**Table of Young's modulus and density for crystals of space group Cmc2_1**

This table gathers calculated Young's modulus and density for 10 crystals of space group Cmc2_1. The calculations were done in the unnamed code with PBE.

| crystal | Young's modulus (GPa) | density (g/cm³) |
|---|---|---|
| Li2SiO3 | 125.0 | 2.461 |
| B3PN2 | 572.5 | 3.266 |
| Al2GaAs3 | 97.8 | 4.093 |
| Ag2CS3 | 24.0 | 4.389 |
| Ge2N2O | 142.8 | 4.400 |
| Cu2SiO3 | 46.3 | 4.460 |
| Si2Ge3Sn | 109.7 | 4.494 |
| Sr2YInTe5 | 40.2 | 5.376 |
| ScIn2N3 | 130.0 | 5.646 |
| In3BN4 | 169.2 | 6.717 |

The highest density belongs to In3BN4 (6.717 g/cm³). The lowest density belongs to Li2SiO3 (2.461 g/cm³). The density does not follow the Young's modulus in any obvious direction for this set.